The degree of spin polarisation near the Fermi level and density of states near the Fermi level of crystals of three elements

Calculated with r2SCAN+rVV10 in VASP, the degree of spin polarisation near the Fermi level and density of states near the Fermi level of 12 crystals of three elements are set out below. Each structure had first been relaxed with PBE. Mean atomic masses are taken from the formulae and do not come from the calculations.

| crystal | structure | degree of spin polarisation (%) | mean atomic mass (u) | DOS within 0.2 eV of the Fermi level (states/eV per atom) |
|---|---|---|---|---|
| MnPtSb | half-Heusler | 41.6 | 123.93 | 0.306 |
| TaCo2Cu | P4/mmm | 11.9 | 90.59 | 0.460 |
| MnCuSb | half-Heusler | 1.3 | 80.08 | 0.323 |
| Cr6GaBi | P-6m2 | 47.3 | 73.83 | 0.846 |
| Mn2CoSn | F-43m | 1.3 | 71.88 | 0.321 |
| RuBiO3 | R3m | 98.0 | 71.61 | 0.328 |
| LuFe2B2 | I4/mmm | 21.6 | 61.66 | 0.305 |
| Mn2CoGe | F-43m | 55.9 | 60.36 | 0.940 |
| MnFeO2 | I4_1/amd | 72.9 | 35.70 | 0.479 |
| MnCoB2 | Pmn2_1 | 52.3 | 33.87 | 0.373 |
| CaCoO2 | P4/mmm | 80.1 | 32.75 | 0.632 |
| LiMnO2 | R3m | 100.0 | 23.47 | 0.583 |

Where the degree of spin polarisation near the Fermi level is higher, the mean atomic mass is generally lower. Compare RuBiO3 with MnCoB2: the degree of spin polarisation near the Fermi level is 98.0 % for RuBiO3 and 52.3 % for MnCoB2, so higher for RuBiO3, whereas the mean atomic mass of RuBiO3, 71.61 u, is higher than that of MnCoB2, 33.87 u.

MnPtSb and Mn2CoSn likewise break the trend. The degree of spin polarisation near the Fermi level of MnPtSb is higher, at 41.6 % compared with 1.3 %, whereas its mean atomic mass is higher: 123.93 u against 71.88 u for Mn2CoSn. For the 4 crystals that contain oxygen, the degree of spin polarisation near the Fermi level averages 87.8 %. The remaining entries average 29.1 %.